We consider 7 crystals of space group P-3m1. Their bulk modulus, mean nearest-neighbour distance, minimum optical phonon frequency and maximum zone-centre phonon frequency without LO shift were calculated at the PET-MAD-S 1.6 level with UPET and are listed in the table.

```
crystal   bulk modulus (GPa)  mean nearest-neighbour distance (Å)  min. optical phonon at Γ (cm⁻¹)  max. phonon at Γ, no LO shift (cm⁻¹)
BaCa2Sb2                  31                               3.2441                            74.02                                185.34
Cd6Te5Se                  51                               3.0014                            15.36                                132.08
Ge2PbSe3                  55                               2.8803                           -80.86                                183.87
Ag2AuSn                   87                               2.9024                            39.43                                158.27
ScInN2                   195                               2.2708                            79.05                                632.10
V3WC4                    257                               2.1178                           117.55                                710.47
TaMo2N3                  291                               2.1910                            74.75                                528.93
```

Of all entries, TaMo2N3 shows the highest bulk modulus and BaCa2Sb2 the lowest, at 291 GPa and 31 GPa respectively. A higher bulk modulus is mostly accompanied by a smaller mean nearest-neighbour distance in this set, though not in every case. Compared with Ge2PbSe3, Ag2AuSn has a higher bulk modulus (87 GPa versus 55 GPa) but a mean nearest-neighbour distance that is larger (2.9024 Å versus 2.8803 Å), contrary to the general tendency. Negative entries in the table of phonon frequencies correspond to imaginary frequencies. Their presence shows that the structure, as given, is not stable.